### Overview of the calculated mean nearest-neighbour distance, formation energy and density of crystals that contain chromium

The table collects the calculated mean nearest-neighbour distance, formation energy and density of 16 crystals that contain chromium, obtained with PBEsol as implemented in VASP 6.6.1. The mean atomic mass is not a result of the calculations but follows directly from the chemical formula. The synthesizability of these crystals is not addressed by calculations of this kind, and some are known only on paper.

| crystal | structure | mean nearest-neighbour distance (Å) | formation energy (eV/atom) | density (g/cm³) | mean atomic mass (u) |
|---|---|---|---|---|---|
| Cr2Te3 | P-31c | 2.68 | −0.141 | 6.833 | 97 |
| CrB4 | Immm | 1.80 | −0.346 | 4.344 | 19 |
| Ta4CrC5 | R-3m | 2.17 | −0.498 | 13.229 | 84 |
| CrCd2Ge2 | Imm2 | 2.62 | 0.402 | 6.731 | 84 |
| NaCr3N | P-4m2 | 2.14 | 0.337 | 5.074 | 39 |
| V2CrFe | P4/mmm | 2.46 | −0.189 | 7.522 | 52 |
| TaCrH | Amm2 | 1.87 | −0.024 | 12.450 | 78 |
| TaNbCr4 | F-43m | 2.56 | −0.076 | 9.917 | 80 |
| Ta2NbCr3C6 | Pmmm | 2.14 | −0.186 | 9.458 | 57 |
| Sr2CrO4 | I4/mmm | 2.08 | −2.648 | 5.462 | 42 |
| SrCr7O12 | Im-3 | 1.96 | −2.028 | 5.442 | 32 |
| La2VCrO6 | R-3 | 2.05 | −2.935 | 6.807 | 48 |
| Cr3P | I-42m | 2.27 | −0.402 | 6.992 | 47 |
| MnCr2O4 | C2/m | 1.97 | −1.771 | 5.117 | 32 |
| Cr2WB3 | Cmcm | 1.98 | −0.506 | 9.917 | 53 |
| CrFeRh4Ge2 | R-3m | 2.55 | −0.267 | 10.291 | 83 |

Crystals with a higher density tend to have a higher mean atomic mass as well. An exception to this tendency is provided by Cr2WB3 and CrCd2Ge2: Cr2WB3 has the higher density of the two (9.917 g/cm³ against 6.731 g/cm³), yet its mean atomic mass (53 u) is lower than that of CrCd2Ge2 (84 u).

For CrCd2Ge2, a higher mean atomic mass is found than for Cr2WB3, yet its density is lower. Its atoms take up more room, at 20.8 Å³ against 8.9 Å³, and this accounts for the difference. The mean atomic mass of Cr2Te3 is 97 u, that of La2VCrO6 is 48 u, although their densities are close, at 6.833 g/cm³ and 6.807 g/cm³. When the table is divided into the 4 crystals that contain tantalum and the others, mean densities of 11.264 g/cm³ and 6.711 g/cm³ are found, respectively.